We calculate the change in volume per atom and distance to the site's neighbours of 10 point defects in crystals that contain selenium with optB88-vdW in CP2K 2026.2 and collect the values in the table below.

```
crystal	crystal structure	defect	change in volume (%)	mean distance to neighbours (Å)
Mo4Se5S3	Cm	20% P	-2.19	2.418
W2TeSe2S	P3m1	P-doped, cell of 24 atoms	-1.01	2.431
Cd2TeSe	P-4m2	P-doped, −2.4% biaxial strain in the (001) plane, cell of 32 atoms	-1.31	2.527
Hf2TeSeS2	Pm	Nb-doped, cell of 24 atoms	-1.37	2.567
ZrSnSe2S2	P2/m	25% P	-1.23	2.640
WSeS	P3m1	25% As	-0.61	2.645
Cd6Se5S	Cm	20% Cl	2.66	2.799
PtSnSe4	P-3m1	Sb-doped, cell of 24 atoms	-0.07	2.831
GeSb2Se4	R3m	Cd-doped, cell of 28 atoms	-1.15	2.910
ZrTiSe4	P2/m	La-doped, +2.4% biaxial strain in the (100) plane, cell of 24 atoms	0.43	2.915
```

Of all entries, Cd6Se5S with 20% Cl reaches the largest change in volume per atom (2.66 %), while Mo4Se5S3 with 20% P stays at the smallest (-2.19 %). A larger change in volume per atom tends to go with a larger distance to the site's neighbours. P-doped W2TeSe2S and Nb-doped Hf2TeSeS2 go against this tendency: P-doped W2TeSe2S has the larger change in volume per atom (-1.01 % against -1.37 %), yet its distance to the site's neighbours is smaller (2.431 Å against 2.567 Å).